**Crystals that contain carbon: calculated mean nearest-neighbour distance and density**

For 9 crystals that contain carbon, we calculated the mean nearest-neighbour distance and density with PET-OMat-S, using UPET 0.3.1, and the results are collected in the table below. No calculation is needed for the mean atomic mass, which follows from the formula of each crystal.

| crystal | structure | mean atomic mass (u) | mean nearest-neighbour distance (Å) | density (g/cm³) |
|---|---|---|---|---|
| Mg2Sc2GaInC4 | I-42m | 37.1 | 2.242 | 3.9 |
| CoCO3 | R-3c | 23.8 | 1.465 | 4.1 |
| Ti3GeC2 | P6_3/mmc | 40.0 | 2.223 | 5.4 |
| NbSiCN | R3m | 36.8 | 2.063 | 6.3 |
| Ti4MoAs4C | P3m1 | 59.9 | 2.490 | 6.4 |
| Mn3CuC | Pm-3m | 48.1 | 2.084 | 7.0 |
| ZrHfNbCN2 | Pmmn | 67.1 | 2.240 | 9.4 |
| Hf2SiC | R-3m | 99.3 | 2.414 | 10.5 |
| Ta4P3C | Pm-3m | 103.6 | 2.468 | 11.4 |

In general, the density is higher where the mean atomic mass is higher, although the trend is not strict. The trend does not hold for Mg2Sc2GaInC4 and CoCO3. Although the mean atomic mass of Mg2Sc2GaInC4, 37.1 u, is higher than that of CoCO3, 23.8 u, its density is lower, at 3.9 g/cm³ against 4.1 g/cm³. The lower density of Mg2Sc2GaInC4 compared with CoCO3, despite its heavier atoms, follows from its volume per atom of 15.6 Å³, which exceeds the 9.7 Å³ of CoCO3. Among these crystals, Ta4P3C has the highest density at 11.4 g/cm³, while Mg2Sc2GaInC4 has the lowest at 3.9 g/cm³.